The outward shift of the neighbours, maximum shift of a host atom and defect formation energy of 8 point defects in crystals that contain lanthanum are given in the table below. None of these values is measured: each was calculated with SevenNet-l3i5 in SevenNet 0.13.0.

| crystal | crystal structure | defect | mean outward shift of neighbours (Å) | max. shift of a host atom (Å) | defect formation energy (eV) |
|---|---|---|---|---|---|
| La2O3 | Ia-3 | La vacancy (site 2 of 2), cell of 39 atoms | 0.4 | 0.5 | 12.0 |
| LaOF | R-3m | La vacancy, cell of 23 atoms | 0.2 | 0.3 | 13.9 |
| LaTaO4 | C2/c | La vacancy, cell of 23 atoms | 0.2 | 0.7 | 12.3 |
| La5YO9 | Cm | O vacancy (site 4 of 9), cell of 44 atoms | 0.2 | 0.3 | 6.0 |
| LaBr3 | P6_3/m | La vacancy, cell of 23 atoms | 0.1 | 0.2 | 0.2 |
| LaSi | Pnma | La vacancy, cell of 31 atoms | 0.1 | 0.1 | 0.9 |
| LaLuY2O6 | P3m1 | O vacancy (next to 3 La, 6 O and 3 Y), cell of 29 atoms | 0.0 | 0.2 | 6.9 |
| LaNi2Ge2 | I4/mmm | La vacancy, cell of 24 atoms | 0.0 | 0.1 | 3.8 |

On the whole, crystals with a larger maximum shift of a host atom also have a larger outward shift of the neighbours, although the pattern is not perfect. One exception concerns the O vacancy in LaLuY2O6 and the La vacancy in LaSi. The maximum shift of a host atom is larger for the O vacancy in LaLuY2O6 (0.2 Å) than for the La vacancy in LaSi (0.1 Å), while the outward shift of the neighbours of the O vacancy in LaLuY2O6, at 0.0 Å, is smaller than that of the La vacancy in LaSi, at 0.1 Å. Averaged over the 5 crystals that contain oxygen, the maximum shift of a host atom is 0.4 Å, compared with 0.1 Å for the rest.